Computed work function and density of states near the Fermi level of selected sheets that contain tungsten

The work function and density of states near the Fermi level shown for the following 10 sheets that contain tungsten were obtained by calculation, with LDA as the method and GPAW as the code. The structures used here come from an earlier relaxation with r2SCAN+D3(BJ).

| crystal | form | work function (eV) | DOS within 0.2 eV of the Fermi level (states/eV per atom) |
|---|---|---|---|
| NbWTe4 | single layer | 5.3 | 0.7 |
| ReWS4 | single layer | 4.5 | 0.6 |
| ReW2S6 | 2 layers | 4.2 | 0.5 |
| NbWSe4 | single layer | 5.6 | 0.5 |
| W2N3 | 3 layers | 7.4 | 0.4 |
| VWMoS6 | single layer | 6.0 | 0.4 |
| Nb2W2MoS10 | 2 layers | 6.2 | 0.4 |
| NbW3Se4S4 | 2 layers | 5.8 | 0.4 |
| TaWMoS6 | 2 layers | 6.1 | 0.3 |
| NbW3S8 | 2 layers | 6.1 | 0.3 |

The work function ranges from 4.2 eV for ReW2S6 to 7.4 eV for W2N3. On the whole, the density of states near the Fermi level and the work function move in opposite directions: a higher density of states near the Fermi level mostly goes with a smaller work function. One exception is W2N3. Its density of states near the Fermi level of 0.4 states/eV per atom is higher than the 0.3 states/eV per atom of TaWMoS6, but its work function, 7.4 eV, is larger than that of TaWMoS6, 6.1 eV.